# Computed density, mean nearest-neighbour distance and elastic constant C11 of crystals that contain zinc

All 9 crystals that contain zinc in the table were calculated in the chgnet package with CHGNet 0.3.0, and the density, mean nearest-neighbour distance and elastic constant C11 given are the resulting values.

```
crystal       structure  density (g/cm³)  mean nearest-neighbour distance (Å)  C11 (GPa)
ZnSiN2             P3m1              4.7                                 1.80     208.40
ZnGeN2             P3m1              5.7                                 1.89     185.30
ZnAl2O4          spinel              4.5                                 1.94     239.50
ZnCdCo4O8         F-43m              6.2                                 1.95     148.71
ZnCd3S4           P-43m              4.5                                 2.46      63.33
ZnCu          CsCl type              8.3                                 2.56     102.69
LiZnAs     half-Heusler              4.6                                 2.59      62.29
ZnCd3Te4          P-43m              5.5                                 2.76      37.50
ZnAg3        Cu3Au type              9.4                                 2.90     102.05
```

The elastic constant C11 is highest for ZnAl2O4 and lowest for ZnCd3Te4, at 239.50 GPa and 37.50 GPa respectively. A higher elastic constant C11 tends to go with a smaller mean nearest-neighbour distance, although not in every case. This does not hold for ZnAg3 and LiZnAs. The elastic constant C11 of ZnAg3 is higher (102.05 GPa against 62.29 GPa), but its mean nearest-neighbour distance of 2.90 Å is larger than the 2.59 Å of LiZnAs. The mean elastic constant C11 is 83.18 GPa for the 3 crystals that contain cadmium and 150.04 GPa for all the others.